Overview of band gap and effective hole mass in sheets that contain tellurium

The values below are band gap and effective hole mass of 9 sheets that contain tellurium, computed with GLLB-SC as implemented in GPAW. These calculations start from structures relaxed with another method, r2SCAN.

```
crystal	band gap (eV)	hole mass (mₑ)
GaInTe2	2.18	2.4
Mo4TeSe4S3	1.96	0.6
PtTeSe	1.32	0.7
Al4TeSe2S	2.77	0.3
PtTeS	1.28	1.3
Pb2TeS	2.01	0.3
In4TeSe2S	2.31	0.3
Ga4TeSe2S	2.41	0.2
Al2TeSe	2.82	0.3
```

In this table, the effective hole mass tends to fall as the band gap rises. GaInTe2 has a larger band gap than Mo4TeSe4S3 (2.18 eV against 1.96 eV), yet its effective hole mass is larger: 2.4 mₑ against 0.6 mₑ. The largest band gap in the table belongs to Al2TeSe (2.82 eV), the smallest to PtTeS (1.28 eV).